Elastic constant C13, lattice parameter a and shear modulus of crystals of space group P-4m2

The elastic constant C13, lattice parameter a and shear modulus of 8 crystals of space group P-4m2 are given in the table. All of them were obtained from calculations with SevenNet-0+D3(BJ) in SevenNet.

| crystal | C13 (GPa) | a (Å) | shear modulus (GPa) |
|---|---|---|---|
| Al2AsP | 73.7 | 3.92 | 32.31 |
| Al2SbAs | 52.8 | 4.14 | 22.07 |
| Al2BiAs | 50.4 | 4.13 | 17.16 |
| Al4BiSb3 | 44.5 | 4.38 | 16.40 |
| Ga4BiSb3 | 39.0 | 4.36 | 15.10 |
| In4BiSb3 | 35.4 | 4.65 | 10.97 |
| In2BiSb | 34.1 | 4.68 | 10.44 |
| In2BiAs | 37.1 | 4.46 | 8.99 |

The shear modulus is highest for Al2AsP (32.31 GPa) and lowest for In2BiAs (8.99 GPa). The shear modulus and the elastic constant C13 mostly move together in this table, with a higher shear modulus usually meaning a higher elastic constant C13.

Compare In4BiSb3 with In2BiAs: the shear modulus is 10.97 GPa for In4BiSb3 and 8.99 GPa for In2BiAs, so In4BiSb3 has the higher shear modulus. Even so, its elastic constant C13 of 35.4 GPa is lower than the 37.1 GPa of In2BiAs. Take Al4BiSb3 16.40 GPa, Ga4BiSb3 15.10 GPa, In4BiSb3 10.97 GPa. Only one element is replaced each time, by the next one down the same group, and the shear modulus goes down at each step. The 4 crystals that contain aluminium have a mean shear modulus of 21.98 GPa, the others one of 11.38 GPa.